### Table of outward shift of the neighbours and maximum shift of a host atom: copper vacancies in crystals that contain tin

Below are the outward shift of the neighbours and maximum shift of a host atom of 8 copper vacancies in crystals that contain tin, all calculated in MACE at the MACE-MPA-0 level.

```
crystal     crystal structure                                                defect  mean outward shift of neighbours (Å)  max. shift of a host atom (Å)
Ni4CuAgSn2               R-3m                          Cu vacancy, cell of 31 atoms                                 0.022                           0.04
InCuSn2O6                  R3                          Cu vacancy, cell of 39 atoms                                 0.094                           0.09
Cu3Sn                P6_3/mmc                          Cu vacancy, cell of 23 atoms                                -0.019                           0.12
Cu2HgSnSe4              I-42m                          Cu vacancy, cell of 31 atoms                                -0.076                           0.14
CuPd2Sn                  Pmmm  Cu vacancy (next to 8 Pd and 4 Sn), cell of 31 atoms                                -0.013                           0.14
CdCu2SnO4                P312                          Cu vacancy, cell of 23 atoms                                 0.089                           0.17
Cu2MoSnS6                  R3            Cu vacancy (3-fold site), cell of 29 atoms                                -0.009                           0.25
CuSnO2                     Pm            Cu vacancy (site 2 of 3), cell of 23 atoms                                 0.179                           0.29
```

The Cu vacancy in CuSnO2 has the largest maximum shift of a host atom in the table, 0.29 Å, and the Cu vacancy in Ni4CuAgSn2 the smallest, 0.04 Å. Sorting by outward shift of the neighbours gives no clear order in maximum shift of a host atom.